Below are calculated values of minimum optical phonon frequency, bulk modulus and formation energy for 15 crystals that contain selenium. All calculations used PET-OMAD-S in UPET.

| crystal | structure | min. optical phonon at Γ (cm⁻¹) | bulk modulus (GPa) | formation energy (eV/atom) |
|---|---|---|---|---|
| MgZnSe2 | P6_3mc | 31.75 | 52.92 | -0.925 |
| MgPb2SeS2 | I4/mmm | 33.20 | 51.95 | -0.772 |
| Zn4TeSeS2 | R3m | 38.42 | 63.10 | -0.637 |
| ZnCd2Se3 | I-4m2 | 41.49 | 54.60 | -0.590 |
| ZrSn3Se8 | R-3m | 42.53 | 34.04 | -0.554 |
| CdPbSe2 | R-3m | 62.76 | 57.10 | -0.505 |
| SnPb4TeSe4 | R3m | 31.61 | 47.00 | -0.479 |
| Zn2PbSe2S | P-3m1 | -102.05 | 70.18 | -0.448 |
| Sn6Te2Se3S | Pm | 16.45 | 45.95 | -0.390 |
| Ge3SnSe4 | Cm | 58.21 | 45.70 | -0.289 |
| Cd2Hg2Te3Se | R3m | 16.29 | 41.87 | -0.271 |
| GeSnTeSe | P4/mmm | -116.76 | 55.02 | -0.185 |
| Hg5Te3Se2 | R3m | 13.94 | 43.34 | -0.149 |
| Hg4Te2SeS | R3m | 13.39 | 44.74 | -0.137 |
| Cu2Ag2TeSe | P4mm | 31.07 | 73.94 | -0.003 |

No clear relation between the formation energy and the bulk modulus is apparent in these data. The extremes of bulk modulus are 73.94 GPa for Cu2Ag2TeSe and 34.04 GPa for ZrSn3Se8. The 4 crystals that contain zinc have a mean bulk modulus of 60.20 GPa. The others average 49.15 GPa. Convention for the table: an imaginary phonon frequency is reported as a negative number. Its presence means the structure, in this form, is not stable.